# Films that contain cobalt: maximum atomic spin moment and mean nearest-neighbour distance

The table contains 14 films that contain cobalt together with their maximum atomic spin moment and mean nearest-neighbour distance, which were calculated with PBEsol in Quantum ESPRESSO.

```
crystal        crystal structure                     film  max. spin moment of an atom (μB)  mean nearest-neighbour distance (Å)
CoSi2(110)                P4/mmm                    7.6 Å                              0.00                                 2.26
AlCo(001)                  P2_13                    6.8 Å                              0.97                                 2.36
CoPtO2(11-20)               R-3m                    8.4 Å                              1.42                                 1.89
Fe3Co2(010)                 Fmmm                    6.0 Å                              2.78                                 2.39
FeCoB2(010)               Pmc2_1                    7.8 Å                              2.07                                 1.91
CoAu3Pd(100)                   –   8 Å, Co at the surface                              1.99                                 2.64
CoNi(11-20)              WC type                    7.4 Å                              1.96                                 2.37
FeCo(110)              CsCl type                    8.0 Å                              2.85                                 2.38
Al3Co(11-20)                R-3m                    8.4 Å                              1.07                                 2.46
CoCu(001)                   Pmmn                   20.1 Å                              1.65                                 2.42
Co2Pd7(311)                    –  10 Å, Co at the surface                              2.19                                 2.57
FeCo3(111)            Cu3Au type                    6.0 Å                              2.72                                 2.44
MnGaCo2(110)             Heusler                    8.0 Å                              3.02                                 2.40
Co2AgIr(110)                Pmmm                    6.4 Å                              1.92                                 2.50
```

At the top end, the maximum atomic spin moment of MnGaCo2(110) was 3.02 μB. At the bottom end was CoSi2(110), with a maximum atomic spin moment of 0.00 μB. Sorting the crystals by mean nearest-neighbour distance did not bring them into any recognisable order of maximum atomic spin moment. The mean maximum atomic spin moment was 2.60 μB for the 4 crystals that contain iron and 1.62 μB for the remaining ones. For Al3Co(11-20) and FeCo3(111), the mean nearest-neighbour distance was nearly equal, 2.46 Å against 2.44 Å, yet the maximum atomic spin moment differed clearly, 1.07 μB against 2.72 μB.